**Crystals that contain aluminium: calculated band gap, effective electron mass and effective hole mass**

The following table summarizes the band gap, effective electron mass and effective hole mass of 9 crystals that contain aluminium, as calculated with Quantum ESPRESSO at the BLYP level. Prior to these calculations, all structures were relaxed at the PBEsol level. The values of the mean atomic mass follow from the formula of each crystal and are not computed quantities.

```
crystal	band gap (eV)	electron mass (mₑ)	mean atomic mass (u)	hole mass (mₑ)
Al3In3SbAs4P (Cm)	0.7	0.074	73	0.180
Al6SbAs4P (Cm)	1.6	0.177	51	0.310
Al4SbAs3 (Cm)	1.1	0.121	57	0.235
Sc3Al2InN6 (P3m1)	2.2	0.371	32	0.921
Al2GaInN4 (P3m1)	1.4	0.219	37	0.703
Y3Al2InN6 (P3m1)	1.5	0.276	43	0.840
Al2Ga3InN6 (P3m1)	1.2	0.219	38	0.750
ScAl2In3N6 (Cm)	1.3	0.218	44	1.209
ScAl2BiO6 (I-42m)	2.8	0.332	40	1.128
```

A tendency for the effective electron mass to be larger in crystals whose effective hole mass is larger can be seen in the table. An exception is found for ScAl2In3N6 and Y3Al2InN6. The effective hole mass of ScAl2In3N6 is larger (1.209 mₑ against 0.840 mₑ), yet its effective electron mass is smaller (0.218 mₑ against 0.276 mₑ).